### Ionisation energy and band gap of films with (010) faces

The table below lists the ionisation energy and band gap of 7 films with (010) faces, calculated with revTPSS in VASP 6.6.1. The crystal structures had been relaxed with PBE beforehand.

| crystal | crystal structure | film | ionisation energy (eV) | band gap (eV) |
|---|---|---|---|---|
| YTaO4(010) | C2/c | 16.6 Å | 7.097 | 3.7 |
| Ta2O5(010) | Pmmn | 13.1 Å | 5.614 | 1.1 |
| Cd3TeSeS(010) | Imm2 | 8.9 Å | 5.464 | 1.3 |
| SnS(010) | Pnma | 10.1 Å | 5.139 | 1.0 |
| AlGa2As3(010) | Imm2 | 18.3 Å | 5.134 | 0.9 |
| ScGaN2(010) | Pmmn | 6.7 Å | 4.147 | 1.7 |
| ZrO2(010) | P2_1/c | 10.5 Å | 3.541 | 2.2 |

Sorting the entries by ionisation energy did not bring any order into the band gap. YTaO4(010) came out with the highest ionisation energy, 7.097 eV. At the other end, ZrO2(010) gave 3.541 eV.